The table lists 15 crystals of three elements with their mean nearest-neighbour distance, shear modulus and elastic constant C44. We calculated these values with MACE-MPA-0+D3(BJ), using MACE.

```
crystal           mean nearest-neighbour distance (Å)  shear modulus (GPa)  C44 (GPa)
Hf4SeS7 (P3m1)                                  2.544                   26          9
Si5SnC6 (P3m1)                                  1.900                  134        110
YInN2 (P-4m2)                                   2.222                   28         31
ZrSeS (P3m1)                                    2.601                   23          8
BiSbSe3 (R3m)                                   2.865                   16         19
Zr3Si3N8 (P-6)                                  1.830                   16         13
Al5AgSe8 (F-43m)                                2.474                   21         36
Sn4SeS7 (R3m)                                   2.584                   29         27
AlInP2 (P-4m2)                                  2.423                   40         53
ZrPtS4 (P-3m1)                                  2.477                   25         10
MoSeS (P6_3mc)                                  2.451                   40         12
Na3AsS4 (I-43m)                                 2.435                   12          8
YScO3 (R32)                                     2.156                   71         72
Li8SnO6 (P6_3cm)                                1.950                   45         52
LuYO3 (P3m1)                                    2.237                   57         91
```

For the 3 crystals that contain oxygen, the elastic constant C44 averages 72 GPa. For the others, it averages 28 GPa. Crystals with a higher shear modulus tend to have a higher elastic constant C44. The trend is not strict. The trend does not hold for MoSeS and Al5AgSe8. MoSeS has a shear modulus of 40 GPa, which is higher than the 21 GPa of Al5AgSe8. Its elastic constant C44 of 12 GPa is still lower than the 36 GPa of Al5AgSe8.